For 9 crystals that contain silicon, mean nearest-neighbour distance and density as calculated with r2SCAN using VASP 6.6.1. Unlike the other columns, mean atomic mass follows directly from the formula.

| crystal | mean nearest-neighbour distance (Å) | mean atomic mass (u) | density (g/cm³) |
|---|---|---|---|
| ZrTiSi2O8 (P321) | 1.706 | 26.94 | 2.310 |
| Si2C (C222_1) | 1.929 | 22.73 | 3.062 |
| Si7GeSn2 (R3m) | 2.400 | 50.66 | 3.652 |
| MgSi2GeN4 (I-4) | 1.868 | 26.14 | 3.810 |
| HfAl4Si2GeO14 (Cm) | 1.717 | 29.05 | 4.477 |
| SiGe2Pb (P-4m2) | 2.514 | 95.14 | 6.074 |
| VMoSi2Ge2 (F222) | 2.514 | 58.05 | 6.884 |
| VWSi3Ge (Cm) | 2.581 | 65.28 | 8.053 |
| TaW3Si8 (Immm) | 2.621 | 79.76 | 9.684 |

- Density is highest for TaW3Si8 (9.684 g/cm³) and lowest for ZrTiSi2O8 (2.310 g/cm³).
- Where mean nearest-neighbour distance is larger, density is mostly higher as well.
- Against the trend, Si2C has a larger mean nearest-neighbour distance than HfAl4Si2GeO14, 1.929 Å against 1.717 Å, while its density of 3.062 g/cm³ is lower than the 4.477 g/cm³ of HfAl4Si2GeO14.